**A table of band gap and surface energy for films with (11-20) faces**

The table below lists the band gap and surface energy of 9 films with (11-20) faces, all calculated with PBE in Quantum ESPRESSO 7.5.

```json
[
  {"crystal": "ZnHgSe2(11-20)", "crystal structure": "P3m1", "film": "4.2 Å", "band gap (eV)": 1.92, "surface energy (J/m²)": 0.103},
  {"crystal": "ScGaN2(11-20)", "crystal structure": "P3m1", "film": "10.2 Å", "band gap (eV)": 1.87, "surface energy (J/m²)": 1.272},
  {"crystal": "AlIn4As2P3(11-20)", "crystal structure": "R3m", "film": "4.2 Å", "band gap (eV)": 1.80, "surface energy (J/m²)": 0.446},
  {"crystal": "GaInAsN(11-20)", "crystal structure": "P3m1", "film": "3.8 Å", "band gap (eV)": 1.68, "surface energy (J/m²)": 0.372},
  {"crystal": "AlInBiSb(11-20)", "crystal structure": "R3m", "film": "4.6 Å", "band gap (eV)": 1.00, "surface energy (J/m²)": 0.306},
  {"crystal": "InAlN2(11-20)", "crystal structure": "R3m", "film": "6.7 Å", "band gap (eV)": 0.95, "surface energy (J/m²)": 1.366},
  {"crystal": "Ag2F(11-20)", "crystal structure": "CdI2 type", "film": "7.6 Å", "band gap (eV)": 0.00, "surface energy (J/m²)": 0.578},
  {"crystal": "NiCu(11-20)", "crystal structure": "R-3m", "film": "6.3 Å", "band gap (eV)": 0.00, "surface energy (J/m²)": 1.978},
  {"crystal": "ZrTiC2(11-20)", "crystal structure": "R-3m", "film": "6.4 Å", "band gap (eV)": 0.00, "surface energy (J/m²)": 3.089}
]
```

Next, compare band gap and surface energy. In this table, a larger band gap usually goes along with a lower surface energy. Exceptions do occur, such as ScGaN2(11-20) compared with AlInBiSb(11-20). With 1.87 eV against 1.00 eV, ScGaN2(11-20) has the larger band gap, but its surface energy (1.272 J/m²) is higher than that of AlInBiSb(11-20) (0.306 J/m²).

For a further exception, take InAlN2(11-20) and Ag2F(11-20). You would expect InAlN2(11-20), with the larger band gap of 0.95 eV against 0.00 eV, to follow the trend. Its surface energy, however, is higher: 1.366 J/m² for InAlN2(11-20) compared with 0.578 J/m² for Ag2F(11-20). A quick scan shows that the surface energy ranges from 0.103 J/m² for ZnHgSe2(11-20) up to 3.089 J/m² for ZrTiC2(11-20).